I ran PBE0 calculations in PySCF on 14 crystals that contain indium, and the table below collects their band gaps. I used structures that had already been relaxed with LDA. The column for mean atomic mass is derived from each formula, not computed.

| crystal | structure | band gap (eV) | mean atomic mass (u) |
|---|---|---|---|
| InSb | zinc blende | 1.0 | 118 |
| AlIn2Sb3 | P3m1 | 1.8 | 104 |
| InAs | zinc blende | 1.1 | 95 |
| GaIn3As4 | P-43m | 1.3 | 89 |
| In4SbP3 | P-43m | 1.4 | 84 |
| AlIn3As4 | Cm | 1.6 | 84 |
| In2AsP | Pmn2_1 | 1.6 | 84 |
| In3AsP2 | P3m1 | 1.7 | 80 |
| GaIn3SbP3 | R3m | 1.5 | 79 |
| In4AsP3 | Amm2 | 1.8 | 78 |
| Ga2In2SbP3 | Cmm2 | 1.5 | 73 |
| Ga3InSbP3 | R3m | 1.7 | 67 |
| In3BN4 | P3m1 | 1.9 | 51 |
| Sc2AlInN4 | Pmm2 | 3.0 | 36 |

Crystals with a higher mean atomic mass mostly have a smaller band gap, though not in every case. Compare AlIn2Sb3 with GaIn3SbP3: AlIn2Sb3 has the higher mean atomic mass (104 u versus 79 u), but a band gap (1.8 eV) that is larger than that of GaIn3SbP3 (1.5 eV). Likewise, In3AsP2 and Ga2In2SbP3 do not follow the pattern. The higher mean atomic mass belongs to In3AsP2 (80 u vs. 73 u for Ga2In2SbP3), while the band gap of In3AsP2, 1.7 eV, is larger than that of Ga2In2SbP3, 1.5 eV. Mean band gap: 2.1 eV for the 3 crystals that contain aluminium, 1.5 eV for all others. Of all entries, Sc2AlInN4 shows the largest band gap, 3.0 eV. At the other end is InSb, with 1.0 eV.

A calculation like this cannot tell me whether all of these crystals can be made. Some of them are known only on paper.